### Results for crystals that contain manganese: elastic constant C12 and density

We look at 19 crystals that contain manganese in this table. The elastic constant C12 and density were calculated with PBE, using the unnamed code.

```
crystal      structure  C12 (GPa)  density (g/cm³)
Mn6PtIr          P-6m2        193           12.596
MnRh2Sn        Heusler        168           10.119
MnCoNi6         P4/mmm        147            8.656
LuMnCoSi2        I-4m2        108            7.766
MnCo2Si        Heusler        173            7.486
Zr12MnNiTe4      P-62m         83            7.434
Mn3GaC           Pm-3m        100            7.425
Mn2CoSi          F-43m        179            7.374
Ti2MnCo         P4/mmm        106            6.638
MnTe2            Fd-3m         18            6.329
MnAlCoSi         F-43m        139            6.262
MnSn3Te4         Pm-3m          8            6.175
MnSi             P2_13        113            5.980
MnSe2            Fd-3m         23            5.451
Sr2ZrMnO6       P4/mmm        113            5.411
Ba2MnHgS4       P4/mmm          4            4.539
Li2MnCoP2        P-4m2         46            3.899
MnS2             Fd-3m         30            3.565
ZrMnF6           Fm-3m         30            3.012
```

Compare the density with the elastic constant C12. On the whole, a higher density comes with a higher elastic constant C12. Zr12MnNiTe4 and MnAlCoSi break the pattern. Zr12MnNiTe4 has the higher density, at 7.434 g/cm³ against 6.262 g/cm³. Its elastic constant C12, 83 GPa, is lower than the 139 GPa of MnAlCoSi. Of all crystals here, Mn6PtIr has the highest elastic constant C12: 193 GPa. Ba2MnHgS4 has the lowest elastic constant C12: 4 GPa. Zr12MnNiTe4 and Mn2CoSi have nearly the same density, 7.434 g/cm³ and 7.374 g/cm³. Their elastic constant C12 differs clearly: 83 GPa against 179 GPa. Look at MnS2 30 GPa, MnSe2 23 GPa, MnTe2 18 GPa. One element goes down the group, and the elastic constant C12 drops step by step. Keep in mind that these calculations do not show whether every crystal here can be made. Some of them exist only on paper.